### Values of defect formation energy and gap between filled and empty levels in point defects in crystals that contain sulfur

For 6 point defects in crystals that contain sulfur, the table reports the defect formation energy and gap between filled and empty levels as calculated with PBEsol in Quantum ESPRESSO 7.5.

```
crystal,crystal structure,defect,defect formation energy (eV),gap between filled and empty levels (eV)
Mg2Zn3S5,R3m,"Zn-on-Mg antisite (site 2 of 2), cell of 30 atoms",1.2,2.23
WSeS,–,"W vacancy, sheet, cell of 35 atoms",6.2,0.14
Zn7HgTe2S6,P3m1,"Te-on-S antisite (site 2 of 6), cell of 48 atoms",0.6,0.13
CoSbS,P2_13,"Sb-on-Co antisite, cell of 24 atoms",3.4,0.10
Ge4SeS7,R3m,"Ge vacancy (next to 6 S), cell of 23 atoms",4.6,0.00
Al2S3,R-3c,"Al vacancy, cell of 39 atoms",3.3,0.00
```

Knowing the defect formation energy of a crystal here says little about its gap between filled and empty levels.

All defects carry no charge. Their energies assume that atoms are exchanged with the pure elements.